The table lists the volume per atom, density, maximum zone-centre phonon frequency without LO shift and minimum optical phonon frequency of 13 crystals that contain manganese, calculated with PET-OMat-S in UPET.

```
crystal	volume per atom (Å³)	density (g/cm³)	max. phonon at Γ, no LO shift (cm⁻¹)	min. optical phonon at Γ (cm⁻¹)
NbMnC2 (Amm2)	9.604	7.429	791	33
Gd2MnAlO6 (R-3)	11.177	7.316	698	-580
MnFe2 (Cmmm)	11.226	8.216	305	64
Li2TaMn3O8 (C2/m)	11.421	5.064	712	-182
MnFe2Co8Pt (Pmm2)	11.496	10.029	275	89
MnFe2Ni3Pd2 (Pmm2)	12.745	9.048	254	98
Mn6Cd2CN (P4/mmm)	12.834	7.511	568	100
MnFeNi3Pd3 (Pmm2)	13.082	9.617	243	108
ThMn2Si2 (I4/mmm)	16.605	7.962	374	137
Mn2FeCuSb2 (R3m)	17.721	7.384	231	76
MnAg2Sn (Heusler)	18.701	8.644	137	95
SrMnP2 (P4/nmm)	19.048	4.457	388	-367
MnCdS2 (P3m1)	24.106	3.986	296	50
```

In general, the minimum optical phonon frequency is higher where the density is higher. The tendency does not hold for MnFe2Co8Pt and ThMn2Si2. Although MnFe2Co8Pt has a higher density, 10.029 g/cm³ against 7.962 g/cm³, its minimum optical phonon frequency of 89 cm⁻¹ is lower than the 137 cm⁻¹ of ThMn2Si2. The values of minimum optical phonon frequency span from 137 cm⁻¹ for ThMn2Si2 down to -580 cm⁻¹ for Gd2MnAlO6. Although Gd2MnAlO6 and Mn2FeCuSb2 are close in density (7.316 g/cm³ against 7.384 g/cm³), their minimum optical phonon frequencies are -580 cm⁻¹ and 76 cm⁻¹. Any negative entry in the phonon table represents an imaginary frequency. This signals that the structure is not stable in the form considered.